# Table of maximum atomic spin moment and degree of spin polarisation near the Fermi level for crystals of space group C2/m

For 7 crystals of space group C2/m, we calculated the maximum atomic spin moment and degree of spin polarisation near the Fermi level with PBE in VASP, and the results are collected below.

| crystal | max. spin moment of an atom (μB) | degree of spin polarisation (%) |
|---|---|---|
| Ni2AgAu | 0.43 | 63 |
| Ni2Au | 0.66 | 74 |
| CoCu2Ag | 1.59 | 61 |
| Co4Ir | 1.65 | 39 |
| Co2Cu4Ag | 1.66 | 64 |
| MnFeNi2 | 2.22 | 1 |
| FeNi2Pt | 2.81 | 72 |

The maximum atomic spin moment ranges from 0.43 μB for Ni2AgAu up to 2.81 μB for FeNi2Pt. Set against each other, the maximum atomic spin moment and the degree of spin polarisation near the Fermi level of these crystals show no clear connection.